### Table of minimum direct gaps for crystals that contain gallium

This table holds calculated values, not measured ones: the minimum direct gaps of 11 crystals that contain gallium, obtained with HSE06@PBE in GPAW. The geometries were fixed in advance by a relaxation with PBEsol, and these calculations used them as they were. The column for mean atomic mass needs no calculation. It follows from the formula of each crystal.

| crystal | minimum direct gap (eV) | mean atomic mass (u) |
|---|---|---|
| GaSb (zinc blende) | 0.77 | 95.74 |
| AlGa5As6 (P31m) | 1.36 | 68.76 |
| GaIn3P4 (Pmm2) | 1.56 | 67.26 |
| Ga3As2P (Pmm2) | 1.74 | 65.00 |
| AlGa2In3P6 (P31m) | 1.76 | 58.06 |
| Al2Ga2As3P (P-4m2) | 1.93 | 56.14 |
| Lu2AlGaO6 (Cm) | 5.63 | 54.26 |
| AlGa3P4 (Amm2) | 2.29 | 45.01 |
| YGa3N4 (P-43m) | 3.02 | 44.26 |
| Al2GaInO6 (Pm) | 4.22 | 33.45 |
| AlGa3O6 (Pm) | 3.93 | 33.21 |

On the whole, the minimum direct gap is smaller where the mean atomic mass is higher, though not in every case. Compare Lu2AlGaO6 with YGa3N4. Although Lu2AlGaO6 has the higher mean atomic mass, 54.26 u against 44.26 u, its minimum direct gap of 5.63 eV is larger than that of YGa3N4, 3.02 eV. Averaged over the 3 crystals that contain oxygen, the minimum direct gap is 4.59 eV, compared with 1.80 eV for the remaining crystals.